### On the bulk modulus and density of crystals of space group R3

For 6 crystals of space group R3, the bulk modulus and density were calculated in LAMMPS with EAM, and the table collects the results.

| crystal | bulk modulus (GPa) | density (g/cm³) |
|---|---|---|
| Ta3Co2WMo3 | 189.1 | 13.4 |
| Ta3CoW2Mo3 | 218.7 | 14.4 |
| Ta3W4 | 254.9 | 18.2 |
| Co3PdPt3 | 245.8 | 15.6 |
| Fe3PdPt3 | 224.7 | 15.6 |
| Co3Ni3Pd | 170.9 | 9.3 |

The lowest density in the table belonged to Co3Ni3Pd (9.3 g/cm³), the highest to Ta3W4 (18.2 g/cm³). A higher density tended to go with a higher bulk modulus.